The table lists 19 point defects in crystals that contain germanium with their substitution energy and density of states near the Fermi level, calculated with PBE in CP2K 2026.2.

| crystal | crystal structure | defect | substitution energy (eV) | DOS within 0.4 eV of the Fermi level (states/eV per atom) |
|---|---|---|---|---|
| Ti3V2Ge3 | P6_3/mcm | W-doped, cell of 32 atoms | 0.851 | 0.75 |
| NiPtSiGe | Pm | Zn-doped, cell of 32 atoms | 2.000 | 0.36 |
| TaSiGe | P3_212 | Sn-doped, cell of 27 atoms | 4.446 | 0.35 |
| PdPtSiGe | P2_1/m | Bi-doped, cell of 32 atoms | 1.365 | 0.31 |
| WMo3Si4Ge4 | P4mm | Ga-doped, cell of 24 atoms | 0.470 | 0.23 |
| Al3Pd4Ge | R3 | Si-doped, cell of 32 atoms | −0.369 | 0.22 |
| Si3GeC2 | Cmc2_1 | N-doped, cell of 24 atoms | 0.269 | 0.20 |
| MoSiGe | I4mm | Sn-doped, cell of 27 atoms | 1.207 | 0.19 |
| SiGe2C | P-4m2 | In-doped, cell of 32 atoms | 1.740 | 0.17 |
| Si3GeSnC3 | P3m1 | N-doped, cell of 32 atoms | 0.121 | 0.17 |
| Si4Ge3C | P-43m | In-doped, cell of 32 atoms | 0.716 | 0.17 |
| Ge2Sn | P3m1 | Al-doped, cell of 24 atoms | 0.347 | 0.15 |
| Si2GeC | P6_3mc | B-doped, cell of 32 atoms | −1.460 | 0.14 |
| Si7Ge | R3 | Al-doped, −1.5% biaxial strain in the (0001) plane, cell of 32 atoms | 0.236 | 0.14 |
| Ge7C | P-43m | As-doped, cell of 32 atoms | −2.505 | 0.12 |
| Si2Ge3Sn | P3m1 | Ga-doped, cell of 24 atoms | −0.505 | 0.10 |
| Si2Ge5Sn | P3m1 | Ga-doped, cell of 32 atoms | −0.299 | 0.10 |
| SiGe4C5 | Cm | Ga-doped, cell of 30 atoms | −0.173 | 0.07 |
| Si4GeC3 | P-43m | P-doped, cell of 32 atoms | −0.818 | 0.05 |

The substitution energy ranges from −2.505 eV for As-doped Ge7C to 4.446 eV for Sn-doped TaSiGe. The density of states near the Fermi level and the substitution energy tend to increase together. Against the tendency, the substitution energy of Si-doped Al3Pd4Ge is lower than that of Al-doped Ge2Sn (−0.369 eV against 0.347 eV), although Si-doped Al3Pd4Ge has the higher density of states near the Fermi level (0.22 states/eV per atom against 0.15 states/eV per atom).